Computed net spin moments per atom of crystals that contain oxygen

For 11 crystals that contain oxygen, the net spin moments per atom given here were computed at the WC level using SIESTA. Before these calculations, all structures were relaxed with PBEsol. The mean atomic mass requires no calculation beyond the chemical formula of each crystal.

```
crystal    structure  net moment per atom (μB)  mean atomic mass (u)
Ca2TiMnO6     P4/mmm                     0.300                 27.90
BaMnO3      P6_3/mmc                     0.598                 48.05
Fe2CuO4       spinel                     0.429                 34.18
La2ScFeO6         Pm                     0.425                 47.46
Mg2TiMnO6     P4/mmm                     0.302                 24.74
V6O7F5            C2                     0.611                 28.48
Sr2TiMnO6     P4/mmm                     0.300                 37.40
ZrMnO3           R-3                     0.000                 38.83
VRuO3            R3c                     0.198                 40.00
Fe2CoO4       spinel                     0.714                 33.52
TiCrO4        Pmn2_1                     0.333                 27.31
```

The net spin moments per atom range from 0.000 μB for ZrMnO3 to 0.714 μB for Fe2CoO4. Within this table, knowing the net spin moment per atom of a crystal gives little indication of its mean atomic mass. For the 3 entries that contain iron, the net spin moment per atom averages 0.523 μB. The corresponding mean for the other entries is 0.330 μB.